For 11 crystals that contain magnesium I calculated the bulk modulus, shear modulus, Poisson's ratio and band gap with PBEsol, using the unnamed code, and the following table sets out the results.

```
crystal	structure	bulk modulus (GPa)	shear modulus (GPa)	Poisson's ratio	band gap (eV)
Mg3ZnSi2	Pn-3m	60	38	0.2371	0.0
La2Mg17	R-3m	39	29	0.2049	0.0
Mg2ZnCdO4	P4/mmm	159	79	0.2856	0.2
MgMnCu4Si2S8	Pm	85	29	0.3461	0.8
Mg2ZnHgTe2S2	Fmm2	48	17	0.3453	0.9
MgZn3Se4	Cm	59	23	0.3282	1.4
MgZn3SiSnO8	R3m	170	54	0.3563	1.6
MgSnPbBr6	P312	33	11	0.3483	1.7
MgSe	rock salt	65	44	0.2215	1.8
MgZn3F8	Immm	107	39	0.3383	4.0
MgCO3	R-3c	111	66	0.2525	5.0
```

On the whole, crystals with a higher shear modulus also have a higher bulk modulus, though the rule is not strict. I would point to Mg3ZnSi2 and MgMnCu4Si2S8 as a case that goes against this. Although Mg3ZnSi2 has the higher shear modulus (38 GPa, compared with 29 GPa), its bulk modulus (60 GPa) is lower than that of MgMnCu4Si2S8 (85 GPa). I find the highest bulk modulus for MgZn3SiSnO8, at 170 GPa, and the lowest for MgSnPbBr6, at 33 GPa. If I average the bulk modulus over the 3 crystals that contain oxygen, I get 147 GPa. For the rest the mean is 62 GPa.